**Tabulated density of states near the Fermi level, density, formation energy and band gap for crystals that contain potassium**

The table that follows gives calculated values of density of states near the Fermi level, density, formation energy and band gap for 7 crystals that contain potassium. All calculations were run in SIESTA 5.4.2 with AM05.

```
crystal	DOS within 0.2 eV of the Fermi level (states/eV per atom)	density (g/cm³)	formation energy (eV/atom)	band gap (eV)
KLaNb2O6 (P4/mmm)	0.280	5.855	-2.8098	0.00
K2FeCuF6 (P4/mmm)	0.425	3.696	-2.2942	0.00
K2FeCuCl6 (P4/mmm)	0.539	2.941	-1.2289	0.00
K2FeCuBr6 (P4/mmm)	0.633	4.069	-1.0184	0.00
KSrFe4As4 (C2/m)	0.826	5.962	-0.3813	0.00
K2FeCuH6 (P4/mmm)	0.464	3.127	0.0128	0.00
K6SeC (R-3m)	0.700	1.624	0.2015	0.00
```

Of the crystals listed, K6SeC has the highest formation energy, at 0.2015 eV/atom, and KLaNb2O6 the lowest, at -2.8098 eV/atom. A higher density of states near the Fermi level generally goes along with a higher formation energy in this table. Counter to this trend, the density of states near the Fermi level of K2FeCuBr6 (0.633 states/eV per atom) is higher than that of K2FeCuH6 (0.464 states/eV per atom), and yet the formation energy of K2FeCuBr6 (-1.0184 eV/atom) is lower than that of K2FeCuH6 (0.0128 eV/atom). In the series K2FeCuF6 -2.2942 eV/atom, K2FeCuCl6 -1.2289 eV/atom, K2FeCuBr6 -1.0184 eV/atom, one element is replaced at each step by the next member down its group, and the formation energy rises each time.

In general, the band gaps from AM05 come out smaller than measured values.